Crystals that contain oxygen: density and mean nearest-neighbour distance

Below you will find 9 crystals that contain oxygen, together with their density and mean nearest-neighbour distance. These numbers were calculated using the chgnet package and CHGNet 0.3.0. Only the mean atomic mass column was not calculated in this way: it is taken from the formula.

| crystal | structure | density (g/cm³) | mean nearest-neighbour distance (Å) | mean atomic mass (u) |
|---|---|---|---|---|
| TlSbO3 | R-3 | 7.203 | 2.1492 | 74.83 |
| TaNbO4 | Pmmm | 7.691 | 2.0271 | 56.31 |
| Cr3O | P-31c | 7.107 | 1.9973 | 43.00 |
| InNi2AsO6 | R3 | 6.235 | 1.9379 | 40.31 |
| LiAlO2 | I4_1/amd | 3.355 | 1.9158 | 16.48 |
| Ta2O5 | C2/c | 8.398 | 1.9127 | 63.13 |
| NaVO3 | C2/c | 2.677 | 1.8479 | 24.39 |
| MnSeO4 | Cmcm | 3.937 | 1.7505 | 32.98 |
| CO2 | Pccn | 2.950 | 1.3829 | 14.67 |

The mean nearest-neighbour distance ranges from 1.3829 Å for CO2 up to 2.1492 Å for TlSbO3. As a rule, crystals with a higher mean atomic mass also have a larger mean nearest-neighbour distance, though there are exceptions. Compare Ta2O5 with Cr3O. Although Ta2O5 has the higher mean atomic mass of the two (63.13 u and 43.00 u), its mean nearest-neighbour distance of 1.9127 Å is smaller than the 1.9973 Å of Cr3O.